The table lists the minimum direct gap and volume per atom of 11 crystals of three elements, calculated with PBE+U in VASP. The mean atomic mass follows from the formula of each crystal and therefore does not depend on the calculations.

| crystal | structure | minimum direct gap (eV) | mean atomic mass (u) | volume per atom (Å³) |
|---|---|---|---|---|
| BaTiO3 | Pm | 2.42 | 47 | 13.363 |
| ZrFeO3 | R3c | 2.91 | 39 | 12.090 |
| ZnGeP2 | I-42d | 1.30 | 50 | 20.497 |
| GeC2O6 | C222 | 3.65 | 21 | 10.858 |
| Ti2GeO6 | C222 | 3.83 | 29 | 20.138 |
| CdPbS2 | P3m1 | 1.89 | 96 | 30.760 |
| ZrZnO3 | R3c | 4.05 | 41 | 11.800 |
| NaYO2 | R-3m | 4.27 | 36 | 14.126 |
| PbTiO3 | Amm2 | 2.43 | 61 | 12.935 |
| MgGeP2 | I-42d | 1.54 | 40 | 22.666 |
| NaScO2 | R-3m | 4.64 | 25 | 12.012 |

There is a general tendency for the mean atomic mass to be lower where the minimum direct gap is larger. NaYO2 and GeC2O6 run against this tendency. Although the minimum direct gap of NaYO2 is larger, 4.27 eV as against 3.65 eV, its mean atomic mass (36 u) is higher than that of GeC2O6 (21 u). Likewise, PbTiO3 has a larger minimum direct gap than MgGeP2 (2.43 eV versus 1.54 eV), while the mean atomic mass of PbTiO3 is higher (61 u versus 40 u). The mean minimum direct gap is 3.52 eV for the 8 crystals that contain oxygen and 1.58 eV for all others. NaScO2 has the largest minimum direct gap in the table (4.64 eV). The smallest minimum direct gap is found for ZnGeP2 (1.30 eV).